Crystals that contain cadmium, with calculated density of states near the Fermi level and maximum zone-centre phonon frequency without LO shift

Using VASP and r2SCAN, the density of states near the Fermi level and maximum zone-centre phonon frequency without LO shift were calculated for 12 crystals that contain cadmium. The results are tabulated below.

\begin{tabular}{lrrr}
\hline
crystal & structure & DOS within 0.2 eV of the Fermi level (states/eV per atom) & max. phonon at Γ, no LO shift (cm⁻¹) \\
\hline
Hf2Cd & I4/mmm & 0.600 & 142.2 \\
HfCd2 & cubic Laves & 1.116 & 255.3 \\
Al2Cd & CdI2 type & 0.319 & 281.5 \\
CdSnSe2 & P4/mmm & 0.169 & 123.0 \\
CdSnS2 & P4/mmm & 0.148 & 191.5 \\
CdN2 & P6/mmm & 0.259 & 2375.4 \\
TaCdSe2 & P-6m2 & 0.550 & 273.8 \\
CdSiN2 & R-3m & 0.164 & 1245.6 \\
Cd2Pb & antifluorite & 0.293 & 88.1 \\
Mg2CdBi2 & P-3m1 & 0.181 & 207.1 \\
MnCd & CsCl type & 0.426 & 165.6 \\
CdSe & rock salt & 0.174 & 90.6 \\
\hline
\end{tabular}

The density of states near the Fermi level is highest for HfCd2 and lowest for CdSnS2, with values of 1.116 states/eV per atom and 0.148 states/eV per atom respectively. The densities of states near the Fermi level and maximum zone-centre phonon frequencies without LO shift listed here do not follow each other in any evident way.